## Crystals that contain lanthanum: calculated volume per atom and formation energy

This table covers 12 crystals that contain lanthanum. The columns give volume per atom and formation energy, calculated with PBEsol using VASP 6.6.1. The mean atomic mass is not a result of the calculations. It follows from the formula.

```
crystal      structure  volume per atom (Å³)  mean atomic mass (u)  formation energy (eV/atom)
La2Br3Cl3          P-6                  27.8                  78.0                     -2.3496
LaAsTe            Pnma                  27.5                 113.8                     -1.3160
La2CuIrSb4       P-4m2                  24.4                 127.6                     -0.7010
LaPt              Cmcm                  24.3                 167.0                     -1.1125
La2GaCo2As        Imm2                  20.1                  90.1                     -0.6108
La4Mn3FeSi4       Pmm2                  19.6                  74.1                     -0.5443
LaBiO3             R3c                  16.6                  79.2                     -2.3831
KLaZrHfO6        F-43m                  13.8                  54.4                     -3.2487
LaMg2Co9          R-3m                  13.2                  59.8                      0.0019
LaScCuO4          I4mm                  11.9                  44.5                     -2.4835
La2AlRuO6         I4/m                  11.4                  50.2                     -2.8084
LaLu2YB16           Pm                  10.0                  37.5                     -0.5883
```

For the formation energy, KLaZrHfO6 marks the low end of the table and LaMg2Co9 the high end. Knowing the mean atomic mass of a crystal here says little about its formation energy. The mean formation energy is -2.7309 eV/atom among the 4 crystals that contain oxygen. It is -0.9026 eV/atom among the others.